# Table of density, effective electron mass and mean nearest-neighbour distance for crystals that contain sulfur

I calculated the density, effective electron mass and mean nearest-neighbour distance of 15 crystals that contain sulfur with PBE, using Quantum ESPRESSO, and collected the results in the table below.

| crystal | structure | density (g/cm³) | electron mass (mₑ) | mean nearest-neighbour distance (Å) |
|---|---|---|---|---|
| Cd2HgS3 | P3m1 | 5.5 | 0.047 | 2.58 |
| Cd5HgSe3S3 | Pm | 5.4 | 0.048 | 2.60 |
| Zn3TeSeS | Cm | 5.0 | 0.105 | 2.44 |
| ZnCd5SeS5 | P3m1 | 4.7 | 0.111 | 2.54 |
| Zn3CdSe2S2 | Cmm2 | 4.7 | 0.114 | 2.43 |
| Zn2Cd2SeS3 | P3m1 | 4.6 | 0.121 | 2.46 |
| AlInS3 | R32 | 3.9 | 0.126 | 2.47 |
| ZnS | zinc blende | 4.0 | 0.170 | 2.36 |
| AuBS2 | I-42d | 7.0 | 0.211 | 2.10 |
| Hg4PbS5 | Imm2 | 6.8 | 0.545 | 2.62 |
| Rb2S3 | Cmc2_1 | 2.8 | 0.656 | 2.59 |
| ScCuS2 | P3m1 | 3.9 | 0.771 | 2.36 |
| RbLiSO | P3m1 | 2.5 | 0.973 | 2.13 |
| CsLiH4SO5 | Cm | 2.7 | 1.180 | 1.44 |
| SO2 | P4_32_12 | 1.4 | 6.342 | 1.45 |

I see a tendency for crystals with a larger effective electron mass to have a lower density, with some exceptions. Against this tendency, the density of AuBS2 (7.0 g/cm³) is higher than that of ZnCd5SeS5 (4.7 g/cm³), although AuBS2 has a larger effective electron mass (0.211 mₑ against 0.111 mₑ). The density ranges from 1.4 g/cm³ for SO2 up to 7.0 g/cm³ for AuBS2.